The elastic constant C13, maximum zone-centre phonon frequency without LO shift and density of crystals of space group P4/mmm from calculation

For 13 crystals of space group P4/mmm, the table gives the elastic constant C13, maximum zone-centre phonon frequency without LO shift and density as calculated with SevenNet-l3i5 in SevenNet 0.13.0. The mean atomic mass follows from the formula and is not a calculated result.

| crystal | C13 (GPa) | mean atomic mass (u) | max. phonon at Γ, no LO shift (cm⁻¹) | density (g/cm³) |
|---|---|---|---|---|
| Mg2ZrSnO6 | 84.8 | 35.5 | 839 | 4.3 |
| Ba2YNbO6 | 59.3 | 55.2 | 753 | 5.8 |
| ZrVB2 | 3.5 | 40.9 | 690 | 5.4 |
| Ba2HfNbO6 | 92.5 | 64.2 | 643 | 7.3 |
| TiNbPb2O6 | 101.0 | 65.1 | 547 | 8.2 |
| SrFeCO2 | 80.0 | 37.5 | 410 | 5.1 |
| TiTaAl5Co | 87.3 | 52.8 | 352 | 5.8 |
| TiAl6W | 87.4 | 49.2 | 351 | 5.3 |
| TiNbAl5Co | 86.7 | 41.8 | 348 | 4.5 |
| Co7Ru | 142.6 | 64.2 | 270 | 9.6 |
| Co3PdPt2 | 138.0 | 112.2 | 267 | 13.8 |
| Mn2Ni5Pt | 144.0 | 74.8 | 253 | 10.3 |
| Cu6PdSn | 122.2 | 75.8 | 224 | 9.3 |

Where the mean atomic mass is higher, the elastic constant C13 is mostly higher as well. Compared with TiNbAl5Co, Ba2YNbO6 has the higher mean atomic mass (55.2 u against 41.8 u), yet its elastic constant C13 is lower, at 59.3 GPa against 86.7 GPa. Mn2Ni5Pt has the highest elastic constant C13 in the table (144.0 GPa), and ZrVB2 has the lowest elastic constant C13 (3.5 GPa).